### Crystals of space group Fm-3m that contain antimony, calculated density of states near the Fermi level, volume per atom and density

The table lists density of states near the Fermi level, volume per atom and density for 8 crystals of space group Fm-3m that contain antimony, calculated with LDA in VASP. The mean atomic mass is not a calculated result. It follows from the formula.

| crystal | DOS within 0.2 eV of the Fermi level (states/eV per atom) | volume per atom (Å³) | density (g/cm³) | mean atomic mass (u) |
|---|---|---|---|---|
| Cu3Sb | 0.3 | 14.014 | 9.254 | 78.1 |
| Ba2SbPTe6 | 0.7 | 33.247 | 5.958 | 119.3 |
| Ba2SbPSe6 | 0.7 | 26.431 | 5.662 | 90.1 |
| Ba2BiSbS6 | 0.3 | 26.171 | 5.062 | 79.8 |
| Ba2GaSbS6 | 0.4 | 23.157 | 4.722 | 65.9 |
| Ba2SbAsS6 | 0.5 | 23.616 | 4.667 | 66.4 |
| Ba2SbPS6 | 0.5 | 22.505 | 4.573 | 62.0 |
| Ba2ScSbS6 | 0.3 | 23.746 | 4.432 | 63.4 |

The volume per atom is largest for Ba2SbPTe6, at 33.247 Å³, and smallest for Cu3Sb, at 14.014 Å³. The mean atomic mass is mostly higher where the volume per atom is larger. Against this tendency, the volume per atom of Ba2ScSbS6 exceeds that of Cu3Sb (23.746 Å³ against 14.014 Å³), while its mean atomic mass is lower: 63.4 u against 78.1 u. In the series Ba2SbPS6 22.505 Å³, Ba2SbPSe6 26.431 Å³, Ba2SbPTe6 33.247 Å³, one element moves down its group and the volume per atom rises at each step.

Calculations of this kind leave open whether all these crystals can be made. Some of them exist only on paper.